Using CP2K with LDA, the mean nearest-neighbour distances were calculated for 12 crystals that contain indium, and the table below gives the values. Unlike the other columns, the mean atomic mass is not calculated but follows directly from the formula.

```
crystal        structure  mean nearest-neighbour distance (Å)  mean atomic mass (u)
Al2In3P5            Imm2                                 2.41                    55
Ga2InAs2P           P3m1                                 2.42                    73
InSb                Cmcm                                 2.96                   118
InBi         zinc blende                                 2.88                   162
GaIn2Te3            C2/m                                 2.98                   114
Ga2InSbAs2          Imm2                                 2.50                    88
AlGa4InSb6          P3m1                                 2.65                    96
AlIn2SbP2           Imm2                                 2.51                    73
Al2Ga5InAs8           Cm                                 2.44                    70
InBi            wurtzite                                 2.87                   162
AlGa2InAs4         P-42m                                 2.46                    73
In4Bi3Sb           P-43m                                 2.84                   151
```

On the whole, a higher mean atomic mass goes with a larger mean nearest-neighbour distance in this table. Compared with GaIn2Te3, InBi (wurtzite) has the higher mean atomic mass (162 u against 114 u). Even so, its mean nearest-neighbour distance is smaller: 2.87 Å against 2.98 Å.